Comparing longitudinal speed of sound, mean nearest-neighbour distance and Young's modulus across crystals of space group Cm

We use UPET with PET-MAD-S 1.6 to calculate the longitudinal speed of sound, mean nearest-neighbour distance and Young's modulus of 9 crystals of space group Cm. The table shows the results.

| crystal | longitudinal speed of sound (km/s) | mean nearest-neighbour distance (Å) | Young's modulus (GPa) |
|---|---|---|---|
| CsNa3Se6 | 2.888 | 2.6763 | 25.97 |
| Mg6Te5Se | 3.889 | 2.7098 | 37.12 |
| In4SbAsP2 | 4.132 | 2.6001 | 65.52 |
| AlIn5SbAs3P2 | 4.312 | 2.5641 | 72.18 |
| Zn10TeSe8S | 4.364 | 2.4373 | 76.48 |
| Zn3Al3SbAs2Se3 | 4.729 | 2.4568 | 82.38 |
| Ge3C | 5.786 | 2.1060 | 160.58 |
| HfTa2Nb4N7 | 6.237 | 2.1747 | 323.59 |
| Zr3Hf3CN5 | 6.638 | 2.2678 | 396.54 |

Most crystals follow one pattern here: the higher the Young's modulus, the smaller the mean nearest-neighbour distance. Zr3Hf3CN5 does not follow this trend. Its Young's modulus is higher than that of Ge3C (396.54 GPa against 160.58 GPa), but its mean nearest-neighbour distance is larger (2.2678 Å against 2.1060 Å). Of all the crystals here, Mg6Te5Se shows the largest mean nearest-neighbour distance, at 2.7098 Å, while Ge3C shows the smallest mean nearest-neighbour distance, at 2.1060 Å.